For 21 oxygen interstitials, defect formation energy and maximum shift of a host atom were calculated with SevenNet-l3i5 using SevenNet. The results are listed below.

```
crystal	crystal structure	defect	defect formation energy (eV)	max. shift of a host atom (Å)
SiO2	C2	O interstitial, cell of 25 atoms	1.8	1.098
Zn4Te2SeS	Cm	O interstitial, cell of 33 atoms	-0.2	0.702
Al2InN3	P3m1	O interstitial, cell of 37 atoms	0.4	0.660
Zn2GeSnO6	R3	O interstitial, cell of 41 atoms	2.3	0.641
PtOsO4	Cmmm	O interstitial, cell of 25 atoms	2.1	0.636
Bi	R-3m	O interstitial, cell of 33 atoms	-0.8	0.632
Sc4InN5	C2/m	O interstitial, cell of 31 atoms	0.9	0.589
Al2Ga2GeO8	C2/m	O interstitial, cell of 40 atoms	2.5	0.567
SiGeSn	P3m1	O interstitial, cell of 25 atoms	-1.8	0.555
Mg3ZnO4	R-3m	O interstitial, cell of 33 atoms	2.5	0.550
GeSn4Te5	R-3m	O interstitial, cell of 31 atoms	-1.2	0.544
KNaCl2	R-3m	O interstitial, cell of 29 atoms	1.1	0.532
GaP	zinc blende	O interstitial, cell of 33 atoms	-1.1	0.525
Al4AsP3	I-42m	O interstitial, −0.5% biaxial strain in the (001) plane, cell of 41 atoms	-1.7	0.478
Si	diamond	O interstitial, cell of 33 atoms	-1.9	0.460
Si7Ge	P-4m2	O interstitial, −3% biaxial strain in the (001) plane, cell of 33 atoms	-1.8	0.390
Ir	fcc	O interstitial, cell of 28 atoms	2.8	0.292
KInS2	R-3m	O interstitial, cell of 29 atoms	-0.7	0.276
Rh	fcc	O interstitial, cell of 28 atoms	0.8	0.270
Cu6SnO8	Fm-3m	O interstitial, cell of 31 atoms	0.7	0.240
NbN	WC type	O interstitial, cell of 37 atoms	1.0	0.163
```

Knowing defect formation energy gives no clear indication of maximum shift of a host atom for these crystals.

The defects carry no charge. Atoms removed or added are exchanged with the pure elements.